**Worked example: band gap, density and lattice parameter a of crystals with the half-Heusler structure**

We begin with a table of 11 crystals with the half-Heusler structure, giving the band gap, density and lattice parameter a of each as calculated with WC in the program GPAW 26.7.0.

\begin{tabular}{lrrr}
\hline
crystal & band gap (eV) & density (g/cm³) & a (Å) \\
\hline
MgAuSn & 0.00 & 8.496 & 6.43 \\
InCuSn & 0.00 & 7.810 & 6.32 \\
LiInSn & 0.00 & 5.949 & 6.45 \\
TiAlMo & 0.00 & 5.124 & 6.05 \\
ScPdSb & 0.28 & 7.268 & 6.30 \\
ZrInAu & 0.46 & 10.101 & 6.42 \\
ScPdAs & 0.49 & 6.737 & 6.07 \\
LiZnAs & 0.60 & 4.775 & 5.89 \\
ScPdP & 0.61 & 5.787 & 5.94 \\
NbRhGe & 0.63 & 8.594 & 5.92 \\
TiCoSb & 1.10 & 7.683 & 5.82 \\
\hline
\end{tabular}

Where only one element changes, moving down its group, the band gap decreases each time: ScPdP 0.61 eV, ScPdAs 0.49 eV, ScPdSb 0.28 eV. The lattice parameter a and the band gap broadly move in opposite directions: the crystals with a larger lattice parameter a are, for the most part, those with a smaller band gap. This does not hold for every pair. Although the lattice parameter a of ZrInAu (6.42 Å) is larger than that of TiAlMo (6.05 Å), the band gap of ZrInAu is larger: 0.46 eV against 0.00 eV.